Calculated lattice parameter c and Young's modulus of crystals of space group C2 that contain germanium

This table collects calculated lattice parameter c and Young's modulus for 9 crystals of space group C2 that contain germanium, obtained with PET-MAD-S 1.6+D3(BJ) in UPET 0.3.1.

```
crystal         c (Å)  Young's modulus (GPa)
W2MoSiGe5        6.70                 315.71
Hf3Ge3N8         6.66                 109.85
W2MoSi4Ge2       6.61                 357.75
W2MoSi3Ge3       6.65                 342.63
Zn4Ge2SnPbAs8    8.13                  88.06
Si3Ge3N8         6.55                 338.31
HfSi2Ge3N8       6.60                 237.72
Cd2Cu3AgGe2Te8   8.78                  48.05
Cd2CuAg3Ge2Te8   8.89                  38.49
```

Most crystals with a higher Young's modulus show a smaller lattice parameter c. The tendency does not hold for W2MoSi4Ge2 and Si3Ge3N8. Although W2MoSi4Ge2 has a higher Young's modulus, 357.75 GPa against 338.31 GPa, its lattice parameter c of 6.61 Å is larger than the 6.55 Å of Si3Ge3N8. The lattice parameter c ranges from 6.55 Å for Si3Ge3N8 to 8.89 Å for Cd2CuAg3Ge2Te8.